Table of Fermi velocity and maximum atomic spin moment: crystals that contain palladium

The following table gives Fermi velocity and maximum atomic spin moment for 15 crystals that contain palladium. These are calculated values, obtained with SIESTA at the PBE level. Before these calculations, all structures had been relaxed using PBEsol. The mean atomic mass column comes from the formula alone and involves no calculation.

\begin{tabular}{lrrrr}
\hline
crystal & structure & mean Fermi velocity (×10⁵ m/s) & max. spin moment of an atom (μB) & mean atomic mass (u) \\
\hline
CoNiPd & I4mm & 3.2 & 1.82 & 74.7 \\
CoPd & P4/mmm & 3.2 & 1.88 & 82.7 \\
CoNi2Pd & P-6m2 & 2.8 & 1.76 & 70.7 \\
Co2NiPd & Pmmm & 2.7 & 1.77 & 70.7 \\
CoNi2Pd & P3m1 & 2.5 & 1.85 & 70.7 \\
Co3Pd & Pmmm & 2.9 & 1.78 & 70.8 \\
FeCoPdIr & Pmmm & 3.1 & 2.91 & 103.4 \\
FePd & R-3m & 3.9 & 2.91 & 81.1 \\
MnPd3 & Cu3Au type & 3.4 & 3.86 & 93.5 \\
FeCoPd & Imm2 & 2.6 & 2.79 & 73.7 \\
CoPd & R-3m & 3.5 & 1.90 & 82.7 \\
AlGaCoPd & P4mm & 5.5 & 0.51 & 65.5 \\
Fe2PdPt & Pmmm & 4.5 & 2.91 & 103.3 \\
Fe2CoPd & P3m1 & 2.5 & 2.76 & 69.3 \\
Ni2Pd & I4/mmm & 2.6 & 0.73 & 74.6 \\
\hline
\end{tabular}

The maximum atomic spin moment ranges from 0.51 μB for AlGaCoPd to 3.86 μB for MnPd3. A higher mean atomic mass tends to go with a larger maximum atomic spin moment, although not in every case. Ni2Pd and Fe2CoPd are an exception: the mean atomic mass of Ni2Pd is higher (74.6 u against 69.3 u), but its maximum atomic spin moment of 0.73 μB is smaller than that of Fe2CoPd (2.76 μB). FeCoPd and Ni2Pd have nearly the same mean atomic mass (73.7 u and 74.6 u) but clearly different maximum atomic spin moments (2.79 μB and 0.73 μB).